The values below were calculated, not measured. They cover volume per atom and density of states at the Fermi level for 15 crystals that contain zinc and were obtained with PBE in GPAW 26.7.0.

\begin{tabular}{lrrr}
\hline
crystal & structure & volume per atom (Å³) & DOS at the Fermi level (states/eV per atom) \\
\hline
ZnCd3O4 & Pm-3m & 12.782 & 0.05 \\
ZnSiAsP & R3m & 21.009 & 0.27 \\
BaZn2As2 & I4/mmm & 23.604 & 0.04 \\
ZnCuO2 & P3m1 & 12.105 & 0.70 \\
ZnFeCoSi & F-43m & 12.105 & 1.21 \\
TaZn2 & cubic Laves & 14.901 & 0.39 \\
ZnAgH3 & cubic perovskite & 9.822 & 0.13 \\
ZnCrAlFe & P4mm & 13.398 & 0.57 \\
Zn3Al2Pd3 & Pmm2 & 14.737 & 0.30 \\
ZnSiSbP & R3m & 23.768 & 0.54 \\
ZnSiBiP & R3m & 25.123 & 0.66 \\
ZnCrInFe & P4mm & 15.310 & 0.47 \\
ZnCuH3 & cubic perovskite & 8.753 & 0.22 \\
MgZn2CuO4 & P-42m & 12.233 & 0.78 \\
ZnInH3 & cubic perovskite & 11.520 & 0.15 \\
\hline
\end{tabular}

The data gave no sign of a clear link between density of states at the Fermi level and volume per atom. The series ZnSiAsP 0.27 states/eV per atom, ZnSiSbP 0.54 states/eV per atom, ZnSiBiP 0.66 states/eV per atom replaced one element by the next in its group, and each step raised the density of states at the Fermi level. Of the crystals listed, 3 contain iron. Their mean density of states at the Fermi level was 0.75 states/eV per atom, that of the others 0.35 states/eV per atom. The highest density of states at the Fermi level was found for ZnFeCoSi, at 1.21 states/eV per atom. The lowest density of states at the Fermi level was that of BaZn2As2, at 0.04 states/eV per atom.